### Computed density, volume per atom and maximum zone-centre phonon frequency without LO shift for a set of crystals of three elements

The table below lists the density, volume per atom and maximum zone-centre phonon frequency without LO shift of 10 crystals of three elements. All values were calculated with PET-OMat-S in UPET.

```
crystal           density (g/cm³)  volume per atom (Å³)  max. phonon at Γ, no LO shift (cm⁻¹)
CuPbBi2 (P4/mmm)           10.644                 26.86                                  88.3
CaMnPb2 (I4/mmm)            7.747                 27.30                                 172.8
HgAsSe2 (R-3m)              7.544                 23.85                                 179.8
CaBiI (Fmmm)                5.956                 34.94                                 185.7
Sc2AlP3 (Immm)              3.214                 18.07                                 337.9
MnPBr (Pca2_1)              5.508                 16.66                                 338.2
AlCoPt (P3m1)              11.450                 13.58                                 346.5
In2CoF4 (I4/mmm)            4.958                 17.44                                 381.4
Ca2NCl (R-3m)               2.779                 19.37                                 404.3
HfV3O8 (C222)               5.255                 12.09                                 767.1
```

- The maximum zone-centre phonon frequency without LO shift ranges from 88.3 cm⁻¹ for CuPbBi2 to 767.1 cm⁻¹ for HfV3O8.
- In most cases, a larger volume per atom goes together with a lower maximum zone-centre phonon frequency without LO shift.
- Compare Ca2NCl and MnPBr: the volume per atom is larger for Ca2NCl (19.37 Å³ as opposed to 16.66 Å³), yet the maximum zone-centre phonon frequency without LO shift of Ca2NCl is higher, at 404.3 cm⁻¹ against 338.2 cm⁻¹.